Here you will find 12 crystals of space group Pm-3m, each with its Young's modulus and bulk modulus. None of these values are measured. They come from r2SCAN calculations run in the unnamed plane-wave code.

```
crystal  Young's modulus (GPa)  bulk modulus (GPa)
Pb4Se3S                   74.4                52.6
Pb4SeS3                   77.9                55.6
Mg3InC                   106.6                67.1
Ca3VO4                   217.9               130.0
BaB6                     318.0               149.4
CaB6                     229.9               154.3
Ti3SnC                    66.2               159.1
VO                       419.8               281.6
NbV3C4                   539.2               312.4
TaV3C4                   556.1               319.6
V4N3O                    329.9               319.7
Nb4CN3                   439.2               321.8
```

Across the table, a higher bulk modulus tends to go with a higher Young's modulus. Ti3SnC and Mg3InC are an example where the tendency fails: the bulk modulus of Ti3SnC is higher (159.1 GPa against 67.1 GPa), and still its Young's modulus, 66.2 GPa, is lower than the 106.6 GPa found for Mg3InC. The 5 crystals that contain vanadium have a mean bulk modulus of 272.7 GPa. The others have a mean of 137.1 GPa. Of the crystals listed, Nb4CN3 has the highest bulk modulus (321.8 GPa) and Pb4Se3S the lowest (52.6 GPa).